## Calculated mean nearest-neighbour distance and ionisation energy of films that contain cadmium

For 10 films that contain cadmium we compute the mean nearest-neighbour distance and ionisation energy with r2SCAN, using the unnamed plane-wave code, and collect the results in the table below.

```
crystal               crystal structure                    film  mean nearest-neighbour distance (Å)  ionisation energy (eV)
CdSiN2(010)                      Pna2_1                  16.7 Å                                 1.85                   5.743
SrZn2CdO4(110)                        –  9 Å, Sr at the surface                                 2.15                   2.528
Zn2Cd2SeS3(11-20)                   R3m                  10.0 Å                                 2.39                   6.107
Zn3Cd3TeSe3S2(10-10)               P31m                  18.9 Å                                 2.44                   5.843
MgCd5SeS5(10-10)                   P31m                   6.2 Å                                 2.47                   6.313
CdPbAsP(010)                         Cc                   4.3 Å                                 2.55                   5.368
Zn2CdTe3(100)                     I-4m2                   4.4 Å                                 2.61                   5.530
Cd4PbS5(010)                       C2/m                   5.8 Å                                 2.66                   4.887
ZnCd2Te3(100)                      Imm2                   6.7 Å                                 2.68                   5.485
Mg2CdHgTe4(11-20)                  P3m1                   9.2 Å                                 2.76                   5.685
```

The mean nearest-neighbour distance does not follow the ionisation energy in any evident way here. The mean nearest-neighbour distance spans a range from 1.85 Å for CdSiN2(010) to 2.76 Å for Mg2CdHgTe4(11-20).